Calculated maximum atomic spin moment, defect formation energy, maximum shift of a host atom and outward shift of the neighbours for point defects in crystals that contain germanium

The table below gives the maximum atomic spin moment, defect formation energy, maximum shift of a host atom and outward shift of the neighbours of 7 point defects in crystals that contain germanium, calculated with PBEsol in the unnamed plane-wave code.

| crystal | crystal structure | defect | max. spin moment of an atom (μB) | defect formation energy (eV) | max. shift of a host atom (Å) | mean outward shift of neighbours (Å) |
|---|---|---|---|---|---|---|
| TiPtGe | half-Heusler | Ti-on-Pt antisite, cell of 48 atoms | 1.012 | 4.47 | 0.041 | 0.008 |
| CeMn2Ge2 | I4/mmm | Ge vacancy, cell of 24 atoms | 2.397 | 3.50 | 0.085 | -0.076 |
| FeGe | P2_13 | Fe vacancy, cell of 31 atoms | 1.516 | 0.61 | 0.135 | -0.041 |
| SiGe5N8 | Cc | Ge vacancy (site 5 of 5), cell of 27 atoms | 0.651 | 9.39 | 0.238 | 0.031 |
| Al2Co3GeO8 | Imm2 | O vacancy (next to 2 Al and 2 Co), cell of 27 atoms | 2.163 | 4.80 | 0.281 | -0.080 |
| Ge2SnN4 | P2_1/m | Ge vacancy (site 1 of 2), cell of 27 atoms | 0.589 | 9.22 | 0.520 | 0.107 |
| HfFeGe | P-62m | Ge vacancy (next to 6 Fe and 3 Hf), cell of 26 atoms | 1.168 | 2.55 | 0.597 | -0.140 |

There is a general tendency for the maximum atomic spin moment to be smaller where the outward shift of the neighbours is larger, although the pattern is not strict. The Ge vacancy in CeMn2Ge2 and the Ge vacancy in HfFeGe illustrate an exception: the outward shift of the neighbours of the Ge vacancy in CeMn2Ge2 (-0.076 Å) is larger than that of the Ge vacancy in HfFeGe (-0.140 Å), but the maximum atomic spin moment of the Ge vacancy in CeMn2Ge2 (2.397 μB) is larger than that of the Ge vacancy in HfFeGe (1.168 μB).

Defect energies are given for neutral defects, with atoms exchanged with the pure elements.